On the defect formation energy, outward shift of the neighbours and maximum shift of a host atom of point defects in crystals that contain nitrogen

We calculated the defect formation energy, outward shift of the neighbours and maximum shift of a host atom of 17 point defects in crystals that contain nitrogen with PBE in VASP. The table reports the results.

```
crystal,crystal structure,defect,defect formation energy (eV),mean outward shift of neighbours (Å),max. shift of a host atom (Å)
CaCN2,R-3m,"Ca vacancy, cell of 31 atoms",7.72,0.26,0.265
TiGa3N4,Pm-3m,"Ti vacancy, cell of 31 atoms",2.19,0.16,0.402
Nb2VN3,P-6m2,"V vacancy, cell of 23 atoms",4.02,0.11,0.115
AlGaPN,R3m,"Ga-on-P antisite, cell of 28 atoms",2.81,0.10,0.203
MgGeN2,R-3m,"Mg vacancy, cell of 27 atoms",4.95,0.07,0.074
YScAlN3,P3m1,"N vacancy (next to 3 Al and 3 Y), cell of 23 atoms",3.04,0.07,0.109
TaW3N4,Amm2,"W vacancy (site 1 of 3), cell of 23 atoms",-2.62,0.06,0.119
Hf2TiCN2,P3m1,"N vacancy (site 4 of 4), cell of 35 atoms",3.23,0.04,0.051
ZrHf3CN3,R3m,"N vacancy (site 1 of 3), cell of 31 atoms",3.21,0.04,0.041
ScInN2,Pmmn,"N vacancy (next to 4 In and 2 Sc), cell of 31 atoms",2.03,0.00,0.125
ZnIn6GeN8,P3m1,"N vacancy (site 3 of 4), cell of 31 atoms",0.69,-0.02,0.247
Ti3Al2MoN2,P3m1,"N vacancy (next to 3 Mo and 3 Ti), cell of 31 atoms",2.13,-0.03,0.065
GaAlN2,P3m1,"Al-on-Ga antisite (site 1 of 2), cell of 32 atoms",-1.91,-0.05,0.062
Al2GaIn3N6,P3m1,"N vacancy (next to 1 Ga and 3 In), cell of 35 atoms",1.21,-0.06,0.210
In3AsPN,P3m1,"As vacancy, cell of 23 atoms",1.29,-0.17,0.316
AlGa3In4N8,P-4,"Al-on-In antisite (site 1 of 3), cell of 32 atoms",-2.78,-0.22,0.218
AlIn5N6,P3m1,"Al-on-In antisite (site 2 of 5), cell of 36 atoms",-2.76,-0.22,0.239
```

Of the crystals in the table, 6 contain indium. Their outward shift of the neighbours averages −0.12 Å, against 0.08 Å for the others. The defect formation energy and the outward shift of the neighbours mostly rise together in this table. Compare the N vacancy in Ti3Al2MoN2 with the W vacancy in TaW3N4. The defect formation energy is 2.13 eV for the N vacancy in Ti3Al2MoN2 and −2.62 eV for the W vacancy in TaW3N4. The outward shift of the neighbours, however, is −0.03 Å for the N vacancy in Ti3Al2MoN2 and 0.06 Å for the W vacancy in TaW3N4, so it is smaller for the N vacancy in Ti3Al2MoN2.

Only neutral defects are treated. The pure elements serve as the source and sink for the atoms exchanged.